The table below lists work function and surface energy for 16 films with (110) faces, calculated with LDA in GPAW 26.7.0.

| crystal | crystal structure | film | work function (eV) | surface energy (J/m²) |
|---|---|---|---|---|
| Na3Pb2(110) | C2/m | 5.1 Å | 2.613 | 0.374 |
| ZrTiN2(110) | P4/mmm | 8.8 Å | 2.629 | 1.663 |
| LuPtBi(110) | half-Heusler | 4.6 Å | 3.873 | 1.233 |
| ZrHfC2(110) | P4/mmm | 11.5 Å | 4.394 | 2.051 |
| InIrBi(110) | half-Heusler | 11.4 Å | 4.627 | 0.986 |
| NbMo(110) | I4_1/amd | 9.0 Å | 4.641 | 2.899 |
| CuW(110) | Cmme | 10.2 Å | 4.700 | 2.709 |
| MnCrGe2(110) | Heusler | 8.2 Å | 4.804 | 1.228 |
| Si2Sn(110) | I4_1/amd | 8.7 Å | 4.832 | 1.162 |
| NbAs(110) | I4_1md | 4.8 Å | 4.885 | 1.958 |
| Sb4Te5Se(110) | C2/m | 10.7 Å | 5.044 | 0.480 |
| Au(110) | fcc | 5.7 Å | 5.053 | 1.932 |
| CdSe(110) | rock salt | 9.9 Å | 5.085 | 0.707 |
| Ga2CoRu(110) | P4/mmm | 8.2 Å | 5.101 | 2.002 |
| NbAs2(110) | C2/m | 9.3 Å | 5.132 | 1.648 |
| AlSb(110) | zinc blende | 6.5 Å | 5.156 | 0.741 |

Of all entries, AlSb(110) has the largest work function (5.156 eV) and Na3Pb2(110) the smallest (2.613 eV). The surface energy does not follow the work function in any evident way here. Although Ga2CoRu(110) and AlSb(110) are close in work function, at 5.101 eV and 5.156 eV, their surface energy is 2.002 J/m² and 0.741 J/m² respectively.